**Table of distance to the site's neighbours and maximum gap near the Fermi level for point defects in crystals that contain bismuth**

The table lists distance to the site's neighbours and maximum gap near the Fermi level for 13 point defects in crystals that contain bismuth, calculated with r2SCAN+D3(BJ) in the unnamed plane-wave code.

| crystal | crystal structure | defect | mean distance to neighbours (Å) | max. gap near the Fermi level (eV) |
|---|---|---|---|---|
| Hg3Bi2S2Cl8 | C2/m | 16.7% Pb | 2.8268 | 2.905 |
| TaBiO4 | P-1 | Se-doped, cell of 24 atoms | 2.5435 | 2.348 |
| Bi2O3 | P31c | 12.5% Cd | 2.2894 | 2.126 |
| BiTeF | P6_3mc | I-doped, cell of 24 atoms | 3.1919 | 1.215 |
| AgBiP2Se6 | R-3 | As-doped, cell of 40 atoms | 2.2709 | 1.142 |
| Bi2Te3 | R-3m | Mn-doped, cell of 35 atoms | 2.9060 | 0.874 |
| BiI | C2/m | 12.5% Te | 2.9515 | 0.655 |
| Mg3BiSb | P3m1 | Li-doped, −0.8% biaxial strain in the (0001) plane, cell of 30 atoms | 3.1280 | 0.516 |
| La3Au3Bi4 | I-43d | Cd-doped, cell of 40 atoms | 3.0976 | 0.504 |
| Bi2Sb4Te9 | Cm | P-doped, cell of 30 atoms | 2.9852 | 0.474 |
| Bi2Sb2Te3Se3 | R3m | Br-doped, cell of 40 atoms | 3.0104 | 0.388 |
| BiSb3Te6 | P1 | I-doped, cell of 30 atoms | 3.3370 | 0.310 |
| Bi3Te2S | P-3m1 | I-doped, cell of 36 atoms | 3.2422 | 0.261 |

On the whole, the distance to the site's neighbours is smaller for crystals whose maximum gap near the Fermi level is larger. An exception: I-doped BiTeF has a larger maximum gap near the Fermi level than P-doped Bi2Sb4Te9 (1.215 eV against 0.474 eV), yet its distance to the site's neighbours is larger (3.1919 Å against 2.9852 Å). Of all entries, Hg3Bi2S2Cl8 with 16.7% Pb reaches the largest maximum gap near the Fermi level, 2.905 eV, while I-doped Bi3Te2S has the smallest maximum gap near the Fermi level, 0.261 eV.